For 14 films with (110) faces, the ionisation energy and band gap were calculated at the PBEsol level using Quantum ESPRESSO. The results are collected in the following table.

```
crystal       crystal structure                     film  ionisation energy (eV)  band gap (eV)
Pb5TeS4(110)               I4/m                   13.4 Å                   4.327           0.78
VCrO4(110)                 Cmcm                   13.8 Å                   4.871           0.18
Zn2CdO3(110)             I4/mmm                    9.0 Å                   4.969           0.29
Rb3I2Br(110)             P4/mmm                   12.1 Å                   5.096           3.35
InP(110)            zinc blende                   18.7 Å                   5.171           0.90
AlAs(110)                     –  14 Å, As at the surface                   5.340           0.73
CsCl(110)             rock salt                    7.3 Å                   5.367           4.02
BeTe(110)           zinc blende                    6.0 Å                   5.434           1.04
PdPtS2(110)                Pmm2                   12.1 Å                   5.472           0.27
CdSe(110)           zinc blende                   10.8 Å                   5.649           1.19
HfO2(110)              I4_1/amd                    7.0 Å                   5.914           3.43
CsSrCl3(110)               Cmcm                    4.1 Å                   6.448           4.25
NaCl(110)             rock salt                    4.0 Å                   6.500           4.55
CaCl2(110)             fluorite                    4.7 Å                   6.639           4.77
```

At one end of the ionisation energy range stands CaCl2(110) with 6.639 eV. At the other end stands Pb5TeS4(110) with 4.327 eV. The band gap and the ionisation energy tend to rise together: where the band gap is larger, the ionisation energy is usually higher too. The trend does not hold for every pair. Rb3I2Br(110) has the larger band gap (3.35 eV against 0.27 eV), yet its ionisation energy is lower than that of PdPtS2(110) (5.096 eV against 5.472 eV).